A comparison of elastic constant C11 and lattice parameter c across crystals of space group P31m

The following table lists 13 crystals of space group P31m together with their elastic constant C11 and lattice parameter c, values that were obtained from r2SCAN calculations carried out in the unnamed code.

```
crystal      C11 (GPa)  c (Å)
Al5GaN6         399.94   5.02
Al3Ga2InN6      349.04   5.19
Al6AsN5         322.16   5.19
ScAl2In3N6      257.50   5.44
AlIn5N6         245.76   5.60
GaIn5N6         240.00   5.63
ScIn5N6         220.87   5.67
In6AsN5         187.11   5.93
AlGa2In3P6      133.88   6.62
Al3Ga2InAs6     132.91   6.66
Si2GeSn         149.20   6.72
MgCd5SeS5        82.15   6.78
GaIn5As6        104.03   7.00
```

Within this set, Al5GaN6 has the highest elastic constant C11, at 399.94 GPa, whereas MgCd5SeS5 has the lowest elastic constant C11, at 82.15 GPa. In most cases, a crystal whose lattice parameter c is larger than that of another has the lower elastic constant C11 of the two, though some pairs depart from this pattern. Si2GeSn runs against this tendency: its lattice parameter c of 6.72 Å is larger than that of AlGa2In3P6 (6.62 Å), yet its elastic constant C11, 149.20 GPa, is higher than the 133.88 GPa found for AlGa2In3P6. Averaging the elastic constant C11 separately gives 277.80 GPa for the 8 crystals that contain nitrogen and 120.43 GPa for the rest of the table.